For 6 crystals that contain sulfur, the effective electron mass and volume per atom were calculated with LDA in VASP. The results are given in the following table. The mean atomic mass is not a calculated result. It follows directly from the chemical formula.

| crystal | structure | electron mass (mₑ) | mean atomic mass (u) | volume per atom (Å³) |
|---|---|---|---|---|
| Sc2CdS4 | Ama2 | 1.1 | 47 | 21.21 |
| IrSbS | Pmn2_1 | 0.5 | 115 | 18.79 |
| KNa5S6 | Amm2 | 0.3 | 29 | 22.01 |
| Y2CdS4 | spinel | 0.2 | 60 | 24.04 |
| MgZnSeS | P3m1 | 0.2 | 50 | 21.81 |
| GaInSeS | P-6m2 | 0.1 | 74 | 24.19 |

At 1.1 mₑ, the effective electron mass of Sc2CdS4 is the largest in this set. That of GaInSeS, at 0.1 mₑ, is the smallest. In general, crystals with a larger volume per atom have a smaller effective electron mass, although the relation is not strict. This does not hold for Sc2CdS4 and IrSbS. The volume per atom is 21.21 Å³ for Sc2CdS4 and 18.79 Å³ for IrSbS, whereas the effective electron mass is 1.1 mₑ for Sc2CdS4 and 0.5 mₑ for IrSbS, so that the effective electron mass of Sc2CdS4 is larger.